Computed maximum zone-centre phonon frequency without LO shift and mean nearest-neighbour distance for a set of crystals that contain oxygen

The table below lists the maximum zone-centre phonon frequency without LO shift and mean nearest-neighbour distance of 10 crystals that contain oxygen, all calculated with PBE in VASP 6.6.1.

| crystal | max. phonon at Γ, no LO shift (cm⁻¹) | mean nearest-neighbour distance (Å) |
|---|---|---|
| Sr2ZrTiO6 (P4/mmm) | 787 | 2.1660 |
| MnPbO3 (P6_3/mmc) | 646 | 2.0888 |
| Li2TiMoO6 (R3) | 862 | 1.8702 |
| SrHfO3 (R3m) | 566 | 2.2178 |
| WO3 (R-3c) | 1035 | 1.9174 |
| ZrHf3O8 (P-4m2) | 654 | 2.0675 |
| LiGaO2 (P6_3/mmc) | 921 | 1.8382 |
| LuBi2ClO4 (P4/mmm) | 535 | 2.4066 |
| SnO2 (Pbcn) | 687 | 2.0662 |
| SiO2 (I-42d) | 1102 | 1.6258 |

The maximum zone-centre phonon frequency without LO shift and the mean nearest-neighbour distance broadly run against each other: where the maximum zone-centre phonon frequency without LO shift is higher, the mean nearest-neighbour distance is usually smaller. The tendency breaks down for Sr2ZrTiO6 and ZrHf3O8: Sr2ZrTiO6 has the higher maximum zone-centre phonon frequency without LO shift of the two (787 cm⁻¹ against 654 cm⁻¹), yet its mean nearest-neighbour distance (2.1660 Å) is larger than that of ZrHf3O8 (2.0675 Å). In this set, no crystal exceeds SiO2 in maximum zone-centre phonon frequency without LO shift (1102 cm⁻¹), and none falls below LuBi2ClO4 (535 cm⁻¹).